Table of lattice parameter b, effective electron mass and lattice parameter c for crystals of space group P2/m

Below are the lattice parameter b, effective electron mass and lattice parameter c for 6 crystals of space group P2/m. I obtained every value from LDA calculations run in SIESTA.

```json
[
  {"crystal": "Y2ScInN4", "b (Å)": 3.3268, "electron mass (mₑ)": 0.2, "c (Å)": 5.7842},
  {"crystal": "HfPtS4", "b (Å)": 3.5552, "electron mass (mₑ)": 0.4, "c (Å)": 5.7796},
  {"crystal": "BaSrBrN", "b (Å)": 3.9417, "electron mass (mₑ)": 0.5, "c (Å)": 7.8896},
  {"crystal": "ZrPtS4", "b (Å)": 3.5779, "electron mass (mₑ)": 0.5, "c (Å)": 5.7359},
  {"crystal": "BaSrTl4O4", "b (Å)": 3.6501, "electron mass (mₑ)": 0.3, "c (Å)": 9.0136},
  {"crystal": "RbY2AgF8", "b (Å)": 3.8966, "electron mass (mₑ)": 0.6, "c (Å)": 7.1027}
]
```

I see a general tendency for a larger lattice parameter b to go with a larger effective electron mass. I note an exception in BaSrBrN compared with RbY2AgF8: its lattice parameter b is larger (3.9417 Å versus 3.8966 Å), while its effective electron mass is smaller (0.5 mₑ versus 0.6 mₑ). The effective electron mass ranges from 0.2 mₑ for Y2ScInN4 to 0.6 mₑ for RbY2AgF8. These results do not establish that all of the crystals can be made. Some of them exist so far only on paper.